**Density and lattice parameter a for a set of crystals of space group Fm-3m that contain chlorine**

We consider here 13 crystals of space group Fm-3m that contain chlorine, whose density and lattice parameter a were computed with SevenNet-l3i5 in SevenNet and are listed in the table that follows. The column giving the mean atomic mass is derived from the formula, not from the calculations.

```json
[
  {"crystal": "Cs2TlBiCl6", "density (g/cm³)": 3.817, "mean atomic mass (u)": 89.19, "a (Å)": 11.578},
  {"crystal": "Cs2PtCl6", "density (g/cm³)": 3.810, "mean atomic mass (u)": 74.84, "a (Å)": 10.550},
  {"crystal": "Cs2ReCl6", "density (g/cm³)": 3.674, "mean atomic mass (u)": 73.86, "a (Å)": 10.632},
  {"crystal": "Cs2WCl6", "density (g/cm³)": 3.715, "mean atomic mass (u)": 73.60, "a (Å)": 10.580},
  {"crystal": "Cs2HfCl6", "density (g/cm³)": 3.516, "mean atomic mass (u)": 73.00, "a (Å)": 10.747},
  {"crystal": "Rb2WCl6", "density (g/cm³)": 3.469, "mean atomic mass (u)": 63.05, "a (Å)": 10.280},
  {"crystal": "Cs2GeCl6", "density (g/cm³)": 3.087, "mean atomic mass (u)": 61.24, "a (Å)": 10.585},
  {"crystal": "Rb2TeCl6", "density (g/cm³)": 2.886, "mean atomic mass (u)": 56.80, "a (Å)": 10.557},
  {"crystal": "HfTiCl6", "density (g/cm³)": 3.020, "mean atomic mass (u)": 54.88, "a (Å)": 9.884},
  {"crystal": "K2ReCl6", "density (g/cm³)": 3.072, "mean atomic mass (u)": 53.01, "a (Å)": 10.105},
  {"crystal": "K2WCl6", "density (g/cm³)": 3.088, "mean atomic mass (u)": 52.75, "a (Å)": 10.070},
  {"crystal": "K2CuSbCl6", "density (g/cm³)": 2.863, "mean atomic mass (u)": 47.62, "a (Å)": 10.337},
  {"crystal": "Na6S2ClO8F", "density (g/cm³)": 2.405, "mean atomic mass (u)": 21.36, "a (Å)": 10.202}
]
```

The mean atomic mass and the lattice parameter a broadly rise together: where the one is higher, the other is usually larger as well. Compare Cs2PtCl6 with Cs2HfCl6. With 74.84 u against 73.00 u, Cs2PtCl6 has a higher mean atomic mass, yet its lattice parameter a of 10.550 Å is smaller than the 10.747 Å of Cs2HfCl6. Another case of this kind concerns HfTiCl6 and K2CuSbCl6. Although the mean atomic mass of HfTiCl6 is higher (54.88 u, as opposed to 47.62 u for K2CuSbCl6), its lattice parameter a is smaller, namely 9.884 Å against 10.337 Å. A steady rise in lattice parameter a is seen in the series K2WCl6 10.070 Å, Rb2WCl6 10.280 Å, Cs2WCl6 10.580 Å, where only one element changes, moving down its group.